### Calculated mean nearest-neighbour distance and minimum direct gap for crystals that contain hafnium

Using the unnamed code at the r2SCAN+D3(BJ) level, we computed the mean nearest-neighbour distance and minimum direct gap of 12 crystals that contain hafnium. The table collects these results. No calculation is behind the mean atomic mass. The formula of each crystal determines it.

```
crystal,structure,mean nearest-neighbour distance (Å),mean atomic mass (u),minimum direct gap (eV)
HfTiS6,Pm,2.287,52.3,0.887
HfGeO4,Cmmm,1.927,52.5,2.294
HfGeO4,P6_3mc,1.763,52.5,5.199
HfWO5,I4mm,1.860,63.2,2.005
Hf3SnO8,Immm,2.070,65.2,3.450
HfSn3S8,P-3m1,2.562,65.9,1.018
ZrHfS4,C2/m,2.544,66.3,1.235
La2Hf2O7,Fd-3m,2.152,67.9,4.864
HfO2,P4_2/nmc,2.059,70.2,5.336
HfSiSe4,I4_1/amd,2.339,87.1,1.342
Hf2TiSe4S2,C2/m,2.554,87.2,0.475
Zr2HfSe6,R-3,2.672,92.8,1.372
```

The mean nearest-neighbour distance ranges from 1.763 Å for HfGeO4 (P6_3mc) to 2.672 Å for Zr2HfSe6. In most cases, the crystal with the larger minimum direct gap has the smaller mean nearest-neighbour distance. The tendency does not hold for Zr2HfSe6 and HfTiS6. The minimum direct gap of Zr2HfSe6 is larger, 1.372 eV against 0.887 eV, but its mean nearest-neighbour distance, 2.672 Å, is larger than that of HfTiS6, 2.287 Å. A second exception is La2Hf2O7 compared with HfWO5: the minimum direct gap of La2Hf2O7 is larger (4.864 eV against 2.005 eV), yet its mean nearest-neighbour distance is larger (2.152 Å against 1.860 Å).